Computed values of ionisation energy and band gap: films with (11-20) faces

This table contains calculated ionisation energy and band gap for 11 films with (11-20) faces. Method: TPSS. Program: VASP. Structures: relaxed with PBE prior to the calculations reported here.

```
crystal           crystal structure             film  ionisation energy (eV)  band gap (eV)
GaInSb2(11-20)                 P3m1            9.1 Å                    4.76          0.977
LiAlO2(11-20)                  R-3m           12.7 Å                    5.86          3.788
HgGeAsN(11-20)                 P3m1            3.9 Å                    5.20          1.677
Mg2PCl(11-20)                  P3m1            7.9 Å                    5.00          1.758
LiBiO3(11-20)                  R-3c            5.5 Å                    7.02          0.539
MgZnO2(11-20)                  P3m1            9.9 Å                    5.74          2.151
SnC(11-20)                 wurtzite  7.2 Å, H-capped                    4.81          2.393
AlGaIn2N4(11-20)               P3m1            6.7 Å                    5.40          1.032
Zn2TeSe(11-20)                 P3m1            8.4 Å                    5.59          2.030
GaInAs2(11-20)                  R3m            8.4 Å                    4.96          1.037
LiTaO3(11-20)                   R3c           10.4 Å                    6.66          3.553
```

Between ionisation energy and band gap there is no evident correlation here.